### Change in volume per atom and distance to the site's neighbours in point defects in crystals that contain protactinium

For 8 point defects in crystals that contain protactinium, change in volume per atom and distance to the site's neighbours were calculated with PBEsol, using the unnamed plane-wave code. The results are collected below.

| crystal | crystal structure | defect | change in volume (%) | mean distance to neighbours (Å) |
|---|---|---|---|---|
| PaN | rock salt | Ta-doped, cell of 54 atoms | -1.315 | 2.27 |
| PaNa3F8 | I4/mmm | 12.5% O | 2.156 | 2.45 |
| PaSO | half-Heusler | P-doped, cell of 24 atoms | 0.392 | 2.60 |
| PaIr3 | P4/mmm | Ru-doped, +2.4% biaxial strain in the (001) plane, cell of 32 atoms | -0.031 | 2.87 |
| Pa | fcc | Ta-doped, cell of 27 atoms | -0.937 | 3.19 |
| PaPt3 | P6_3/mmc | Hf-doped, cell of 24 atoms | -1.611 | 2.88 |
| Pa3Sb4 | I-43d | La-doped, cell of 28 atoms | 1.185 | 3.20 |
| PaInRu2 | I4/mmm | 12.5% Sn, −0.8% biaxial strain in the (001) plane | 0.581 | 2.84 |

Distance to the site's neighbours and change in volume per atom do not appear to be linked in any clear way here. With distances to the site's neighbours of 3.19 Å and 3.20 Å, Ta-doped Pa and La-doped Pa3Sb4 are close in distance to the site's neighbours. Their changes in volume per atom, -0.937 % and 1.185 %, differ clearly. PaNa3F8 with 12.5% O has the largest change in volume per atom in the table (2.156 %), and Hf-doped PaPt3 has the smallest change in volume per atom (-1.611 %).